**Point defects in crystals that contain oxygen compared by maximum gap near the Fermi level and maximum atomic spin moment**

Below are 11 point defects in crystals that contain oxygen with their maximum gap near the Fermi level and maximum atomic spin moment, all calculated with r2SCAN using the unnamed code. All crystal structures had first been relaxed with PBE.

```
crystal      crystal structure                                      defect  max. gap near the Fermi level (eV)  max. spin moment of an atom (μB)
NbFeO4                   I-4m2                  Mn-doped, cell of 48 atoms                                0.76                               3.8
MgCoO2                  Pmn2_1                Co vacancy, cell of 31 atoms                                0.90                               2.6
SrMn2O4                 I4_1/a   O vacancy (site 2 of 2), cell of 27 atoms                                0.96                               3.5
MgZnCd2S2O2               Amm2                   N-doped, cell of 32 atoms                                0.96                               0.5
MgZn3O4                  Pm-3m            F interstitial, cell of 33 atoms                                1.32                               0.5
Sc2O3                     C2/m                   N-doped, cell of 30 atoms                                2.00                               0.6
AlInO3                     R3m                Al vacancy, cell of 34 atoms                                2.04                               0.6
ZrHfTi2O8                  I-4  Ti vacancy (site 1 of 2), cell of 23 atoms                                2.27                               0.7
YTaO4                     P2/c                   N-doped, cell of 24 atoms                                2.53                               0.5
PbO                          –         Pb vacancy, sheet, cell of 35 atoms                                2.77                               0.1
SiO2                        P1                   B-doped, cell of 48 atoms                                5.70                               0.3
```

- Crystals with a larger maximum atomic spin moment mostly have a smaller maximum gap near the Fermi level.
- Compare the Ti vacancy in ZrHfTi2O8 and N-doped MgZnCd2S2O2: the Ti vacancy in ZrHfTi2O8 has the larger maximum atomic spin moment (0.7 μB, 0.5 μB), but the larger maximum gap near the Fermi level (2.27 eV, 0.96 eV).
- The maximum atomic spin moment ranges from 0.1 μB for the Pb vacancy in PbO to 3.8 μB for Mn-doped NbFeO4.